Each row of the table is one of 16 point defects in crystals that contain oxygen. The outward shift of the neighbours and maximum gap near the Fermi level are given for each. The calculations used PBE and were run in VASP.

\begin{tabular}{lrrrr}
\hline
crystal & crystal structure & defect & mean outward shift of neighbours (Å) & max. gap near the Fermi level (eV) \\
\hline
ZrHf3O8 & P-4m2 & Hf vacancy (site 1 of 2), cell of 47 atoms & 0.119 & 3.60 \\
Mg3ZnO4 & Cmmm & Mg vacancy (site 2 of 2), cell of 31 atoms & 0.148 & 2.98 \\
Hf2SiSnO8 & I-4m2 & Hf vacancy (4-fold site), cell of 23 atoms & 0.019 & 2.68 \\
Hf2SiGeO8 & I-4 & Si-on-Hf antisite (site 2 of 2), cell of 24 atoms & -0.037 & 2.68 \\
Sr2HfTiO6 & I4/m & Sr-on-Ti antisite, cell of 40 atoms & 0.234 & 2.66 \\
YTaO4 & C2/c & O vacancy (3-fold site), cell of 23 atoms & -0.139 & 2.62 \\
LuAl3O6 & Cm & O vacancy (site 3 of 6), cell of 29 atoms & -0.016 & 2.44 \\
AlGa2InO6 & R3 & In-on-Ga antisite (site 2 of 2), cell of 40 atoms & 0.109 & 2.42 \\
ZrHfTi2O8 & Cmm2 & O vacancy (site 4 of 4), cell of 23 atoms & 0.149 & 2.16 \\
Zr2HfTiO8 & Pm & Zr vacancy (site 1 of 2), cell of 23 atoms & 0.147 & 2.13 \\
SiGeO4 & Cmmm & O vacancy (next to 2 Ge and 1 Si), cell of 23 atoms & -0.069 & 1.98 \\
MgZnO2 & P3m1 & Zn vacancy (site 2 of 3), cell of 35 atoms & 0.265 & 1.70 \\
Mg2ZnCdO4 & Cm & O vacancy (site 8 of 8), cell of 31 atoms & -0.004 & 1.20 \\
Mg6ZnCdO8 & P4/mmm & Cd-on-Mg antisite (site 2 of 3), cell of 32 atoms & 0.119 & 1.11 \\
WMoO6 & P4mm & Mo-on-W antisite, cell of 32 atoms & -0.010 & 0.26 \\
MgCd2O3 & P-3m1 & Mg vacancy, cell of 23 atoms & 0.188 & 0.25 \\
\hline
\end{tabular}

Start with the extremes. The Hf vacancy in ZrHf3O8 has the largest maximum gap near the Fermi level in the table, at 3.60 eV. The Mg vacancy in MgCd2O3 has the smallest, at 0.25 eV. In this table, knowing the maximum gap near the Fermi level of a crystal tells you little about its outward shift of the neighbours. The two are not clearly linked. Look at the 3 crystals that contain cadmium. On average their maximum gap near the Fermi level is 0.85 eV. For all the others it is 2.33 eV.